# Table of minimum direct gap and electron affinity for sheets that contain germanium

The table lists the minimum direct gap and electron affinity of 17 sheets that contain germanium, as calculated with HSE06@PBE in GPAW 26.7.0. Prior to these calculations, the structures had been relaxed with rev-vdW-DF2.

| crystal | form | minimum direct gap (eV) | electron affinity (eV) |
|---|---|---|---|
| TlGeF3 | single layer | 5.5 | 1.63 |
| GeSiO3 | 2 layers | 4.9 | 1.91 |
| GePbO2 | 2 layers | 3.4 | 2.35 |
| GeC | single layer | 2.8 | 2.40 |
| GeI2 | 3 layers | 2.8 | 3.44 |
| GePbS3 | 2 layers | 2.7 | 3.71 |
| GeSn3O4 | 2 layers | 2.0 | 3.14 |
| GeS | 4 layers | 2.0 | 3.34 |
| Ge4Se3S | single layer | 1.8 | 3.09 |
| Ge2Bi3SbTe8 | single layer | 1.4 | 3.97 |
| Ge4TeSe3 | single layer | 1.3 | 3.25 |
| GeSnSe2 | 4 layers | 1.3 | 3.89 |
| GeTe | single layer | 1.0 | 4.40 |
| GeBi2Te4 | parallel, Te over a deeper Te | 1.0 | 4.05 |
| Ge2TeSe | single layer | 1.0 | 3.46 |
| Ge2Sb2Se5 | single layer | 1.0 | 4.54 |
| Ge2Sb2S5 | 2 layers | 0.8 | 4.79 |

A minimum direct gap of 5.5 eV is calculated for TlGeF3, the largest value in the table. The smallest, 0.8 eV, belongs to Ge2Sb2S5. Where the electron affinity is larger, the minimum direct gap is usually smaller. This does not hold for GeI2 and Ge4Se3S. The electron affinity of GeI2 is larger, 3.44 eV against 3.09 eV, while its minimum direct gap is larger, 2.8 eV against 1.8 eV. A mean minimum direct gap of 3.4 eV is found for the 3 crystals that contain oxygen, compared with 1.9 eV for the rest.